Table of maximum atomic spin moment and maximum gap near the Fermi level for point defects in crystals that contain strontium

Below are the maximum atomic spin moment and maximum gap near the Fermi level of 13 point defects in crystals that contain strontium. Every value was computed with PBEsol using CP2K. The geometries used here come from an earlier relaxation with r2SCAN.

| crystal | crystal structure | defect | max. spin moment of an atom (μB) | max. gap near the Fermi level (eV) |
|---|---|---|---|---|
| Sr2ZnN2 | I4/mmm | Bi-doped, cell of 25 atoms | 0.5 | 0.452 |
| Sr2MnO4 | I4/mmm | Ga-doped, cell of 28 atoms | 2.7 | 0.693 |
| SrTiO3 | I4/mcm | Ir-doped, cell of 40 atoms | 0.6 | 0.927 |
| BaSrTi2O6 | P4mm | 8.33% N | 0.7 | 1.158 |
| BaSrO2 | P-6m2 | P-doped, cell of 36 atoms | 0.7 | 1.397 |
| Sr3AsBr3 | Pm-3m | Br-on-As antisite, cell of 28 atoms | 0.0 | 1.666 |
| SrCaOsH6 | F-43m | Re-doped, cell of 36 atoms | 1.0 | 1.879 |
| Sr4SnO6 | R-3c | Sb-doped, cell of 44 atoms | 0.4 | 2.262 |
| SrHfO3 | Cmcm | 8.33% N | 0.8 | 2.350 |
| SrWO4 | I4_1/a | V-doped, cell of 24 atoms | 0.2 | 3.631 |
| SrClF | P4/nmm | Te-doped, cell of 24 atoms | 0.8 | 3.919 |
| SrF2 | fluorite | Ag-doped, cell of 24 atoms | 0.7 | 4.061 |
| SrCa3F8 | Pm-3m | 12.5% O | 0.9 | 4.779 |

- In this set, Bi-doped Sr2ZnN2 has the smallest maximum gap near the Fermi level, at 0.452 eV, and SrCa3F8 with 12.5% O the largest maximum gap near the Fermi level, at 4.779 eV.
- Knowing the maximum gap near the Fermi level of a crystal in this table tells one little about its maximum atomic spin moment.
- Taking only the 3 crystals that contain fluorine, the mean maximum gap near the Fermi level is 4.253 eV. For the others it is 1.641 eV.